How crystals that contain cadmium compare in formation energy, volume per atom and maximum zone-centre phonon frequency without LO shift

Here are 15 crystals that contain cadmium, each with its formation energy, volume per atom and maximum zone-centre phonon frequency without LO shift. The numbers come from calculations with SevenNet-l3i5+D3(BJ), run in SevenNet.

```json
[
  {"crystal": "HfCd4SiO8", "structure": "P2/m", "formation energy (eV/atom)": -1.9050, "volume per atom (Å³)": 12.11, "max. phonon at Γ, no LO shift (cm⁻¹)": 763.7},
  {"crystal": "Cd2GeSnO6", "structure": "R3", "formation energy (eV/atom)": -1.4565, "volume per atom (Å³)": 11.63, "max. phonon at Γ, no LO shift (cm⁻¹)": 695.1},
  {"crystal": "LaScCdO4", "structure": "I4mm", "formation energy (eV/atom)": -2.2791, "volume per atom (Å³)": 14.68, "max. phonon at Γ, no LO shift (cm⁻¹)": 656.9},
  {"crystal": "CdPdO3", "structure": "Cc", "formation energy (eV/atom)": -0.4482, "volume per atom (Å³)": 13.59, "max. phonon at Γ, no LO shift (cm⁻¹)": 601.5},
  {"crystal": "MgZnCdO3", "structure": "P2_1/m", "formation energy (eV/atom)": -1.7117, "volume per atom (Å³)": 10.84, "max. phonon at Γ, no LO shift (cm⁻¹)": 528.3},
  {"crystal": "K2CdBr2F2", "structure": "P4/mmm", "formation energy (eV/atom)": -2.1092, "volume per atom (Å³)": 27.21, "max. phonon at Γ, no LO shift (cm⁻¹)": 347.6},
  {"crystal": "Zn4CdS5", "structure": "R3m", "formation energy (eV/atom)": -0.8234, "volume per atom (Å³)": 20.56, "max. phonon at Γ, no LO shift (cm⁻¹)": 338.3},
  {"crystal": "Cd3Bi2S2Cl8", "structure": "C2/m", "formation energy (eV/atom)": -0.9864, "volume per atom (Å³)": 26.23, "max. phonon at Γ, no LO shift (cm⁻¹)": 336.2},
  {"crystal": "K2CdI2F2", "structure": "P4/mmm", "formation energy (eV/atom)": -1.9891, "volume per atom (Å³)": 30.15, "max. phonon at Γ, no LO shift (cm⁻¹)": 278.8},
  {"crystal": "Cd7HgSe2S6", "structure": "Cm", "formation energy (eV/atom)": -0.5872, "volume per atom (Å³)": 26.25, "max. phonon at Γ, no LO shift (cm⁻¹)": 277.7},
  {"crystal": "Cd4PbSeS4", "structure": "I-4m2", "formation energy (eV/atom)": -0.5863, "volume per atom (Å³)": 27.84, "max. phonon at Γ, no LO shift (cm⁻¹)": 265.5},
  {"crystal": "Cd3Sn3Se5S", "structure": "P3m1", "formation energy (eV/atom)": -0.3907, "volume per atom (Å³)": 31.81, "max. phonon at Γ, no LO shift (cm⁻¹)": 233.1},
  {"crystal": "Zn2Cd5HgSe8", "structure": "P3m1", "formation energy (eV/atom)": -0.5104, "volume per atom (Å³)": 27.35, "max. phonon at Γ, no LO shift (cm⁻¹)": 206.3},
  {"crystal": "Zn3Cd2Te5", "structure": "R3m", "formation energy (eV/atom)": -0.3668, "volume per atom (Å³)": 30.80, "max. phonon at Γ, no LO shift (cm⁻¹)": 182.8},
  {"crystal": "Zn3CdHg2Te6", "structure": "Cm", "formation energy (eV/atom)": -0.2762, "volume per atom (Å³)": 31.56, "max. phonon at Γ, no LO shift (cm⁻¹)": 178.8}
]
```

There is a clear tendency here. The maximum zone-centre phonon frequency without LO shift is usually lower when the volume per atom is larger. The tendency does not hold for HfCd4SiO8 and MgZnCdO3. Of the two, HfCd4SiO8 has the larger volume per atom, at 12.11 Å³ compared with 10.84 Å³. But its maximum zone-centre phonon frequency without LO shift of 763.7 cm⁻¹ is higher than the 528.3 cm⁻¹ of MgZnCdO3. A similar case involves K2CdBr2F2 and Cd3Bi2S2Cl8. Here K2CdBr2F2 has the larger volume per atom of the two, 27.21 Å³ compared with 26.23 Å³. But its maximum zone-centre phonon frequency without LO shift, 347.6 cm⁻¹, is higher than the 336.2 cm⁻¹ found for Cd3Bi2S2Cl8. On average, the maximum zone-centre phonon frequency without LO shift is 649.1 cm⁻¹ for the 5 crystals that contain oxygen. For the rest, it is 264.5 cm⁻¹.